The change in volume per atom and distance to the site's neighbours of point defects in crystals that contain antimony

Using VASP 6.6.1 with PBEsol, the change in volume per atom and distance to the site's neighbours were computed for 13 point defects in crystals that contain antimony. The table below summarises the results.

```
crystal      crystal structure                                                              defect  change in volume (%)  mean distance to neighbours (Å)
Na2LiSbO4                P-6m2  Zn-doped, −1% biaxial strain in the (0001) plane, cell of 32 atoms                  2.14                            1.970
Sb                        R-3m                                          Te-doped, cell of 32 atoms                 -0.16                            3.155
AlGaSbP                   P3m1                                                            11.1% Cd                  0.35                            2.649
Al4GaSb4P                  R3m                                          Pb-doped, cell of 40 atoms                  1.75                            2.832
BaMn2Sb2                I4/mmm                                           K-doped, cell of 25 atoms                 -0.19                            3.569
Al2GaSb3                  P3m1                                                              25% Hg                  1.70                            2.777
Na3Sb                 P6_3/mmc                                          Sr-doped, cell of 24 atoms                  3.55                            3.506
Au5Sb                      R32                                          Pb-doped, cell of 24 atoms                  0.49                            2.996
Al3GaSb3As                 R3m                                                            8.33% Sn                  0.05                            2.621
Al2Ga2SbAs3               Fmm2                                          Mg-doped, cell of 32 atoms                  0.78                            2.602
NiSbS                    P2_13                                          As-doped, cell of 24 atoms                 -1.42                            2.421
AlBSb2                   P-4m2                                          Ge-doped, cell of 32 atoms                  3.24                            2.734
Al4GaSb5                   R3m                                          Se-doped, cell of 40 atoms                 -0.55                            2.611
```

The values did not reveal any clear connection between the change in volume per atom and the distance to the site's neighbours. The change in volume per atom ranged from -1.42 % for As-doped NiSbS to 3.55 % for Sr-doped Na3Sb.